**Calculated values of densities of states near the Fermi level for crystals that contain arsenic**

I computed the densities of states near the Fermi level of 11 crystals that contain arsenic at the LDA level with FLEUR, and the table below summarizes the values. I took the geometries from a prior relaxation with PBE+D3(BJ). The mean atomic mass follows from the formula alone and is not a result of the calculations.

```
crystal             DOS within 0.2 eV of the Fermi level (states/eV per atom)  mean atomic mass (u)
ScNbAs2Cl2 (P-6m2)                                                      0.662                    60
VWAs2Cl2 (P-6m2)                                                        0.617                    76
TaAsI (P-6m2)                                                           0.545                   128
TaAsBr (P-6m2)                                                          0.540                   112
NbSbAs2Cl2 (P-6m2)                                                      0.534                    73
TaAsCl (P-6m2)                                                          0.451                    97
Hg6AsP (P-6m2)                                                          0.447                   164
InCuAsCl (R3m)                                                          0.399                    72
VSbAs2F2 (P-6m2)                                                        0.372                    60
AlBAs2 (P-3m1)                                                          0.341                    47
Hg2AsI (R3m)                                                            0.096                   151
```

The density of states near the Fermi level ranges from 0.096 states/eV per atom for Hg2AsI to 0.662 states/eV per atom for ScNbAs2Cl2. For these crystals, knowing the mean atomic mass says little about the density of states near the Fermi level. The density of states near the Fermi level rises steadily as one element is replaced by the next heavier member of its group (TaAsCl 0.451 states/eV per atom, TaAsBr 0.540 states/eV per atom, TaAsI 0.545 states/eV per atom).